# Calculated formation energy and shear modulus for crystals that contain phosphorus

Calculated formation energy and shear modulus are given for 20 crystals that contain phosphorus. The calculations were done with PET-OMat-S+D3(BJ) in UPET 0.3.1. The mean atomic mass was not calculated here. It is given by the chemical formula alone.

| crystal | structure | formation energy (eV/atom) | shear modulus (GPa) | mean atomic mass (u) |
|---|---|---|---|---|
| Al6SbAs3P2 | Cm | -0.3810 | 38.4 | 47.53 |
| Ca3Ag3As2P | P3 | -0.8118 | 43.7 | 69.41 |
| In4SbAs2P | P-42m | -0.1132 | 24.6 | 95.23 |
| In2SbP | Pmn2_1 | -0.0828 | 25.5 | 95.59 |
| Ti2GaNi2P | R3m | -0.7166 | 82.5 | 52.30 |
| In2AsP | Pmn2_1 | -0.1726 | 28.2 | 83.88 |
| TaNbP2 | Imm2 | -1.0342 | 119.8 | 83.95 |
| AlGa2P2N | Cm | -0.4767 | 59.9 | 40.40 |
| NaLaMg4P4 | P2/m | -0.8734 | 38.4 | 38.30 |
| Al4Ga3InAs2P6 | Pm | -0.4214 | 43.1 | 47.98 |
| AlGa2In2P5 | C2 | -0.3355 | 39.2 | 55.09 |
| GaAsP2 | Cm | -0.0159 | 40.5 | 51.65 |
| In4AsP2N | R3m | -0.0162 | 28.2 | 76.27 |
| Al4In8SbAsP10 | Cm | -0.2658 | 33.2 | 63.87 |
| AlGaIn3AsP4 | Cm | -0.2807 | 35.2 | 64.00 |
| LuNiP | half-Heusler | -1.0379 | 74.2 | 88.21 |
| Al5Sb2P3 | I-4m2 | -0.3105 | 35.1 | 47.14 |
| Ga3In3SbP5 | P31m | -0.2271 | 35.0 | 69.19 |
| GaIn2P3 | I-4m2 | -0.2401 | 35.3 | 65.38 |
| In5As3P2 | C2 | -0.1710 | 27.9 | 86.08 |

Of all entries, the shear modulus of TaNbP2 is highest (119.8 GPa). That of In4SbAs2P is lowest (24.6 GPa). A tendency is seen between shear modulus and formation energy. Where the shear modulus is higher, the formation energy is mostly lower. Against this tendency, the formation energy of GaAsP2 (-0.0159 eV/atom) is higher than that of Al4In8SbAsP10 (-0.2658 eV/atom), although GaAsP2 has a higher shear modulus (40.5 GPa against 33.2 GPa). If only the 11 crystals that contain indium are taken, the mean shear modulus is 32.3 GPa. For the others, the mean is 59.2 GPa.